**Crystals of space group I4mm that contain germanium and their calculated density, lattice parameter c and c-axis product of resistivity and mean free path**

For 9 crystals of space group I4mm that contain germanium, the density, lattice parameter c and c-axis product of resistivity and mean free path were obtained from r2SCAN calculations carried out in the unnamed code, and the results are compiled below.

```
crystal	density (g/cm³)	c (Å)	c-axis product of resistivity and mean free path (×10⁻¹⁶ Ω m²)
SrNiGe3	6.4	9.97	20.32
LaRhGe3	7.7	10.08	18.08
SrIrGe3	8.2	10.10	14.24
SrRhGe3	6.7	10.12	14.74
BaCuGe3	6.6	10.22	86.29
SrPdGe3	6.6	10.22	21.06
BaAuSi2Ge	7.2	10.32	77.49
BaAl2AuGe	6.8	11.38	76.73
SrMg2InGe	4.2	12.17	59.16
```

A broad positive correlation between lattice parameter c and c-axis product of resistivity and mean free path is observed, with a larger lattice parameter c mostly going together with a larger c-axis product of resistivity and mean free path. One counterexample is found in SrMg2InGe, whose lattice parameter c is larger than that of BaCuGe3 (12.17 Å against 10.22 Å) while its c-axis product of resistivity and mean free path is smaller (59.16 ×10⁻¹⁶ Ω m² against 86.29 ×10⁻¹⁶ Ω m²). The trend is also broken by SrIrGe3 and SrNiGe3, since the lattice parameter c of SrIrGe3 (10.10 Å) is larger than that of SrNiGe3 (9.97 Å), while the c-axis product of resistivity and mean free path of SrIrGe3 (14.24 ×10⁻¹⁶ Ω m²) is smaller than that of SrNiGe3 (20.32 ×10⁻¹⁶ Ω m²).